This page collects calculated values of transverse speed of sound and longitudinal speed of sound for 16 crystals that contain titanium. All calculations were carried out in MACE 0.3.16 with MACE-MPA-0.

```
crystal                    transverse speed of sound (km/s)  longitudinal speed of sound (km/s)
TiNbPb2O6 (Pmm2)                                      2.200                                4.01
Ti2CuAg (P4mm)                                        2.358                                4.80
Ti2InCu (I4/mmm)                                      2.500                                4.89
TiFeO3 (R32)                                          2.519                                6.67
HfTi2Si3O12 (P1)                                      2.542                                4.07
TiTaGe2 (Immm)                                        2.583                                5.23
Ba2TiPbO6 (P4mm)                                      2.953                                5.20
TiAl2CoNi2 (Amm2)                                     2.962                                6.12
Ti2Ta2CN (Pm)                                         2.981                                5.74
Ba2TiRuO6 (Amm2)                                      3.131                                5.82
TiInO3 (cubic perovskite)                             3.489                                7.33
Ba2TiSnO6 (Fm-3m)                                     3.783                                6.43
HfTi4RuC2N4 (C2)                                      4.318                                7.39
Zr2TiNbSi8 (Pmm2)                                     4.411                                7.47
Ti3InN4 (Pm-3m)                                       4.510                                8.22
TiC (rock salt)                                       6.458                               10.57
```

- The longitudinal speed of sound is highest for TiC and lowest for TiNbPb2O6, with values of 10.57 km/s and 4.01 km/s respectively.
- There is a general tendency for the transverse speed of sound to increase along with the longitudinal speed of sound, with some departures from it.
- TiFeO3 and Ti2Ta2CN run counter to this tendency. TiFeO3 has the higher longitudinal speed of sound of the two, 6.67 km/s against 5.74 km/s, but a lower transverse speed of sound, 2.519 km/s against 2.981 km/s.
- Averaged over the 3 crystals that contain carbon, the longitudinal speed of sound is 7.90 km/s. The remaining crystals average 5.87 km/s.